This table holds density of states near the Fermi level, distance to the site's neighbours and change in volume per atom of 13 point defects in crystals that contain zirconium. None of it is measured. I calculated everything with r2SCAN in VASP 6.6.1.

\begin{tabular}{lrrrrr}
\hline
crystal & crystal structure & defect & DOS within 0.4 eV of the Fermi level (states/eV per atom) & mean distance to neighbours (Å) & change in volume (\%) \\
\hline
Zr6FeTe2 & P-62m & Se-doped, cell of 27 atoms & 0.778 & 2.93 & -1.4 \\
Zr3Sn & Pm-3n & 12.5\% Ge & 1.208 & 3.08 & -1.1 \\
Zr5Hf3N8 & P-6m2 & 16.7\% Ti & 0.252 & 2.22 & -1.0 \\
ZrHf2CN2 & I4mm & 10\% Ti & 0.239 & 2.28 & -0.8 \\
Zr5Pb3 & P6\_3/mcm & 10\% Hf & 0.653 & 3.00 & -0.4 \\
Zr5Sb4 & P6\_3/mcm & 5\% Hf & 0.556 & 3.00 & -0.2 \\
ZrTiNO & R3m & 14.3\% Nb & 0.374 & 2.29 & 0.7 \\
ZrHf2Ti2N5 & Imm2 & 10\% C & 0.347 & 2.17 & 0.8 \\
Zr2CS & P6\_3/mmc & Se-doped, cell of 32 atoms & 0.222 & 2.74 & 0.8 \\
Zr2Ti3N5 & R-3m & 20\% O & 0.447 & 2.24 & 0.9 \\
Zr8N5 & P-4m2 & 6.25\% Sn & 0.463 & 2.47 & 1.0 \\
Zr2Ag & I4/mmm & Pb-doped, cell of 27 atoms & 0.696 & 3.18 & 1.6 \\
ZrTi3NbN5 & I4mm & 20\% S & 0.394 & 2.57 & 13.7 \\
\hline
\end{tabular}

Of all entries, Zr3Sn with 12.5% Ge has the highest density of states near the Fermi level (1.208 states/eV per atom) and Se-doped Zr2CS the lowest (0.222 states/eV per atom). The density of states near the Fermi level and the distance to the site's neighbours tend to rise together in this table.

One exception: Zr2Ti3N5 with 20% O has a higher density of states near the Fermi level than Se-doped Zr2CS, 0.447 states/eV per atom against 0.222 states/eV per atom, but its distance to the site's neighbours is smaller, 2.24 Å against 2.74 Å. Mean density of states near the Fermi level: 0.359 states/eV per atom for the 7 crystals that contain nitrogen, 0.685 states/eV per atom for the rest.